# A comparison of films with (11-20) faces by electron affinity, ionisation energy and band gap

This table contains 7 films with (11-20) faces together with their electron affinity, ionisation energy and band gap. None of the values were taken from elsewhere, since I calculated all of them with PBE+D3 in VASP 6.6.1. The atomic positions and cell shapes come from a relaxation that I had done before with LDA.

```
crystal,crystal structure,film,electron affinity (eV),ionisation energy (eV),band gap (eV)
MgHgSe2(11-20),P3m1,4.3 Å,3.680,5.88,2.199
CsICl2(11-20),R-3m,9.0 Å,3.526,5.61,2.081
CdHgSeS(11-20),R3m,6.3 Å,4.300,5.48,1.176
Li3Sb(11-20),P6_3/mmc,6.8 Å,3.323,4.19,0.868
ZnCdO2(11-20),R3m,10.0 Å,4.853,5.56,0.706
Hg2TeS(11-20),R3m,8.7 Å,4.352,5.06,0.706
Ge3C(11-20),P3m1,8.9 Å,4.322,4.58,0.253
```

Crystals with a higher ionisation energy mostly have a larger band gap as well, though this is a tendency and not a strict rule. For ZnCdO2(11-20) and Li3Sb(11-20), the relation is reversed. The ionisation energy of ZnCdO2(11-20) is higher (5.56 eV against 4.19 eV), but its band gap is smaller (0.706 eV against 0.868 eV). At the top of the range for ionisation energy is MgHgSe2(11-20) with 5.88 eV, and at the bottom is Li3Sb(11-20) with 4.19 eV. CsICl2(11-20) and ZnCdO2(11-20) have nearly the same ionisation energy (5.61 eV and 5.56 eV), but their band gaps are clearly different, at 2.081 eV and 0.706 eV.